### Table of maximum shift of a host atom and maximum gap near the Fermi level for point defects in crystals that contain cadmium

This table covers 6 point defects in crystals that contain cadmium. For each, it gives the maximum shift of a host atom and maximum gap near the Fermi level. We calculated them with PBE+D3(BJ) in VASP 6.6.1.

| crystal | crystal structure | defect | max. shift of a host atom (Å) | max. gap near the Fermi level (eV) |
|---|---|---|---|---|
| CdHgI4 | P-4m2 | Hg-on-Cd antisite, cell of 24 atoms | 0.025 | 1.335 |
| Cd2I3Cl | R-3m | Cd interstitial, cell of 25 atoms | 0.253 | 0.892 |
| CdH2O2 | P-3m1 | H vacancy, cell of 29 atoms | 0.273 | 1.634 |
| CdHg3I3Br5 | Pmm2 | Br interstitial, cell of 25 atoms | 1.505 | 0.326 |
| ZnCdP2S6 | C2 | P vacancy, cell of 29 atoms | 1.678 | 0.565 |
| Cd2Hg2I5Cl3 | Pmm2 | I interstitial, cell of 25 atoms | 1.966 | 0.239 |

In this table, the maximum shift of a host atom of the I interstitial in Cd2Hg2I5Cl3 is the largest, at 1.966 Å. That of the Hg-on-Cd antisite in CdHgI4 is the smallest, at 0.025 Å. Crystals with a larger maximum shift of a host atom mostly have a smaller maximum gap near the Fermi level. The H vacancy in CdH2O2 and the Hg-on-Cd antisite in CdHgI4 go against this trend. The H vacancy in CdH2O2 has the larger maximum shift of a host atom of the two, 0.273 Å against 0.025 Å. Yet its maximum gap near the Fermi level is larger: 1.634 eV against 1.335 eV.